### Computed Debye temperature, elastic constant C13 and elastic constant C11 of selected crystals of space group P3m1

Below are the Debye temperature, elastic constant C13 and elastic constant C11 of 9 crystals of space group P3m1, each obtained from a SevenNet-l3i5 calculation in SevenNet.

```
crystal      elastic Debye temperature (K)  C13 (GPa)  C11 (GPa)
ZrHfTiN3                             554.5        190      399.3
HfSi7C8                              652.9         91      350.9
Ti3Nb3Al2C4                          558.3        116      316.9
ScGaN2                               473.6        114      243.0
LaGd2YO6                             298.4         87      213.5
La5YO9                               279.3         78      189.6
Cu2AgAuSn4                           161.0         54       82.8
In2SbP                               202.5         28       67.2
GaIn2Sb3                             164.5         23       56.6
```

Where the elastic constant C11 is higher, the elastic constant C13 is usually higher too. HfSi7C8 has a higher elastic constant C11 than Ti3Nb3Al2C4 (350.9 GPa against 316.9 GPa). Its elastic constant C13 is nevertheless lower: 91 GPa against 116 GPa. The highest elastic constant C11 belongs to ZrHfTiN3, at 399.3 GPa. The lowest elastic constant C11 belongs to GaIn2Sb3, at 56.6 GPa. The results do not establish that every crystal can be made. Some of them exist only on paper.